## Point defects in crystals that contain sulfur: change in volume per atom and maximum atomic spin moment

This memo reports change in volume per atom and maximum atomic spin moment for 14 point defects in crystals that contain sulfur. All values come from PBEsol calculations in VASP 6.6.1.

```
crystal      crystal structure                      defect  change in volume (%)  max. spin moment of an atom (μB)
Co3S4                    Fd-3m                    16.7% Al                  6.62                               1.1
AlAgS2                   I-42d  Sb-doped, cell of 32 atoms                  2.30                               0.2
MnGa2S4                    I-4  Sn-doped, cell of 35 atoms                  1.84                               4.2
BaNa2S2                  P-3m1   P-doped, cell of 30 atoms                  0.90                               0.3
ZnCo2S4                 spinel  Mn-doped, cell of 28 atoms                  0.77                               2.1
CaS                  rock salt                     6.25% P                  0.54                               0.3
MgZn4S5                    R3m                     6.67% P                  0.49                               0.3
MnS                       R-3m  Ga-doped, cell of 28 atoms                  0.12                               4.0
CsCSN                     Pnma                     12.5% B                 −0.07                               0.4
Mg3Zn3Se4S2              P-4m2                    16.7% Fe                 −0.30                               3.2
Cr4FeCuS8                F-43m                     12.5% P                 −0.44                               2.8
AgGaS2                   I-42d  Fe-doped, cell of 32 atoms                 −0.49                               3.4
MgCdSeS                   P3m1  Cu-doped, cell of 36 atoms                 −1.24                               0.3
Sn4Se3S5                   R3m  Al-doped, cell of 24 atoms                 −2.78                               0.1
```

The table shows no clear relation between the change in volume per atom and the maximum atomic spin moment. Sn-doped MnGa2S4 has the largest maximum atomic spin moment in the table, at 4.2 μB, and Al-doped Sn4Se3S5 the smallest, at 0.1 μB.